Calculated mean nearest-neighbour distance and maximum zone-centre phonon frequency without LO shift of crystals that contain oxygen

Each row gives mean nearest-neighbour distance and maximum zone-centre phonon frequency without LO shift for one of 10 crystals that contain oxygen. The values come from CHGNet 0.3.0 calculations in the chgnet package.

```
crystal,mean nearest-neighbour distance (Å),"max. phonon at Γ, no LO shift (cm⁻¹)"
MgO (rock salt),2.128,345.8
SrTiO3 (cubic perovskite),2.135,480.8
MgGeO2 (P3m1),2.028,562.9
ScFe3O6 (R3),2.005,568.3
VIrO4 (Cmmm),1.954,595.8
TiNbV2O8 (Cmmm),1.988,672.2
Sr4MgHf3O10 (I-4m2),2.312,721.9
HfWO5 (Pm),1.931,845.0
TaW2O8 (Cmmm),1.965,877.1
FeBO3 (R-3c),1.521,1041.9
```

The maximum zone-centre phonon frequency without LO shift ranges from 345.8 cm⁻¹ for MgO to 1041.9 cm⁻¹ for FeBO3. A larger mean nearest-neighbour distance tends to go with a lower maximum zone-centre phonon frequency without LO shift. This is a tendency, not a strict rule. Sr4MgHf3O10 and MgGeO2 go against this tendency. Sr4MgHf3O10 has the larger mean nearest-neighbour distance of the two (2.312 Å against 2.028 Å). Yet its maximum zone-centre phonon frequency without LO shift is higher: 721.9 cm⁻¹ against 562.9 cm⁻¹. Averaged over the 3 crystals that contain magnesium, the maximum zone-centre phonon frequency without LO shift is 543.5 cm⁻¹. Over the remaining crystals it is 725.9 cm⁻¹. VIrO4 and TaW2O8 have nearly the same mean nearest-neighbour distance, 1.954 Å and 1.965 Å. Their maximum zone-centre phonon frequencies without LO shift differ clearly: 595.8 cm⁻¹ against 877.1 cm⁻¹.